### Films that contain cadmium, mean nearest-neighbour distance, surface energy and band gap

For 15 films that contain cadmium we now have mean nearest-neighbour distance, surface energy and band gap, calculated at the r2SCAN level in VASP. They are all in the table.

| crystal | crystal structure | film | mean nearest-neighbour distance (Å) | surface energy (J/m²) | band gap (eV) |
|---|---|---|---|---|---|
| Zn2CdS3(110) | Cmc2_1 | 11.7 Å | 2.33 | 0.5 | 2.6 |
| Cd5Te4Se(100) | I-4m2 | 4.5 Å | 2.71 | 0.2 | 2.1 |
| CdHgS2(11-20) | R3m | 4.1 Å | 2.47 | 0.3 | 1.9 |
| Cd2P3I(001) | C2/c | 3.7 Å | 2.43 | 0.4 | 1.5 |
| ZnCdO2(11-20) | P3m1 | 5.1 Å | 1.96 | 0.9 | 1.4 |
| AlCdAsSe(11-20) | R3m | 6.2 Å | 2.45 | 0.6 | 1.4 |
| CdGeAs2(110) | I-42d | 4.2 Å | 2.41 | 0.5 | 1.1 |
| MgCdAsCl(11-20) | P3m1 | 6.6 Å | 2.49 | 0.3 | 1.0 |
| Zn2CdO3(110) | I4/mmm | 4.5 Å | 2.12 | 0.7 | 0.9 |
| ScCd3(0001) | P6_3/mmc | 7.2 Å | 3.06 | 0.9 | 0.0 |
| LiCdPtSn(110) | F-43m | 9.2 Å | 2.77 | 0.7 | 0.0 |
| CdPb2S3(100) | Immm | 6.0 Å | 2.78 | 0.7 | 0.0 |
| CdIr4(10-11) | R-3m | 7.1 Å | 2.64 | 2.2 | 0.0 |
| CdAg(110) | CsCl type | 9.4 Å | 2.91 | 0.8 | 0.0 |
| Cd3Ni(111) | Cu3Au type | 9.5 Å | 2.76 | 0.6 | 0.0 |

Mean band gap: 1.6 eV for the 3 crystals that contain zinc, 0.8 eV for all others. Band gap and surface energy tend to move in opposite directions here: where the band gap is larger, the surface energy is mostly lower. ZnCdO2(11-20) and Cd3Ni(111) don't fit this. The band gap of ZnCdO2(11-20) is larger (1.4 eV vs. 0.0 eV), but its surface energy of 0.9 J/m² is higher than the 0.6 J/m² of Cd3Ni(111).